## Change in volume per atom, substitution energy and distance to the site's neighbours of niobium-doped crystals

The change in volume per atom, substitution energy and distance to the site's neighbours of 15 niobium-doped crystals were calculated with MACE at the MACE-MPA-0 level and are collected in the table.

```json
[
  {"crystal": "Al", "crystal structure": "Immm", "defect": "Nb-doped, cell of 48 atoms", "change in volume (%)": -0.57, "substitution energy (eV)": -1.19, "mean distance to neighbours (Å)": 2.824},
  {"crystal": "MoC", "crystal structure": "WC type", "defect": "Nb-doped, cell of 36 atoms", "change in volume (%)": 0.73, "substitution energy (eV)": -0.35, "mean distance to neighbours (Å)": 2.230},
  {"crystal": "ZrTi2VC4", "crystal structure": "Pmmm", "defect": "Nb-doped, cell of 32 atoms", "change in volume (%)": 1.72, "substitution energy (eV)": -0.27, "mean distance to neighbours (Å)": 2.201},
  {"crystal": "ZrO2", "crystal structure": "Pca2_1", "defect": "Nb-doped, cell of 24 atoms", "change in volume (%)": -1.61, "substitution energy (eV)": 2.71, "mean distance to neighbours (Å)": 2.126},
  {"crystal": "TiIr3", "crystal structure": "Cu3Au type", "defect": "Nb-doped, cell of 32 atoms", "change in volume (%)": 0.55, "substitution energy (eV)": 0.56, "mean distance to neighbours (Å)": 2.760},
  {"crystal": "FeNi3", "crystal structure": "Cu3Au type", "defect": "Nb-doped, cell of 32 atoms", "change in volume (%)": 1.86, "substitution energy (eV)": -0.24, "mean distance to neighbours (Å)": 2.567},
  {"crystal": "SnSiO4", "crystal structure": "P-42_1m", "defect": "Nb-doped, cell of 24 atoms", "change in volume (%)": 0.69, "substitution energy (eV)": -2.19, "mean distance to neighbours (Å)": 2.029},
  {"crystal": "SiGe", "crystal structure": "zinc blende", "defect": "Nb-doped, cell of 54 atoms", "change in volume (%)": 0.95, "substitution energy (eV)": 2.51, "mean distance to neighbours (Å)": 2.532},
  {"crystal": "MoSiC2", "crystal structure": "P3m1", "defect": "Nb-doped, cell of 32 atoms", "change in volume (%)": 0.91, "substitution energy (eV)": -0.63, "mean distance to neighbours (Å)": 2.138},
  {"crystal": "V3Pd", "crystal structure": "Pm-3n", "defect": "Nb-doped, cell of 32 atoms", "change in volume (%)": 1.33, "substitution energy (eV)": 0.12, "mean distance to neighbours (Å)": 2.838},
  {"crystal": "LaYTa2O8", "crystal structure": "C2", "defect": "Nb-doped, cell of 24 atoms", "change in volume (%)": 0.37, "substitution energy (eV)": 0.93, "mean distance to neighbours (Å)": 1.924},
  {"crystal": "TaB2", "crystal structure": "P6/mmm", "defect": "Nb-doped, cell of 24 atoms", "change in volume (%)": 0.73, "substitution energy (eV)": -0.16, "mean distance to neighbours (Å)": 2.455},
  {"crystal": "ZrSiC2", "crystal structure": "P6_3mc", "defect": "Nb-doped, +1% biaxial strain in the (0001) plane, cell of 32 atoms", "change in volume (%)": -0.05, "substitution energy (eV)": -0.87, "mean distance to neighbours (Å)": 2.049},
  {"crystal": "TiTaSi2", "crystal structure": "Immm", "defect": "Nb-doped, cell of 32 atoms", "change in volume (%)": 0.51, "substitution energy (eV)": 0.44, "mean distance to neighbours (Å)": 2.840},
  {"crystal": "HfTiSi4", "crystal structure": "F222", "defect": "Nb-doped, cell of 36 atoms", "change in volume (%)": -0.73, "substitution energy (eV)": -0.47, "mean distance to neighbours (Å)": 2.707}
]
```

In this table there is no clear relation between distance to the site's neighbours and substitution energy. Splitting the table, the 3 crystals that contain oxygen give a mean distance to the site's neighbours of 2.026 Å, the remainder 2.512 Å. Nb-doped ZrO2 and Nb-doped MoSiC2 are close in distance to the site's neighbours, 2.126 Å against 2.138 Å, but not in substitution energy, 2.71 eV against -0.63 eV. The defects are neutral, and their energies are for atoms exchanged with the pure elements.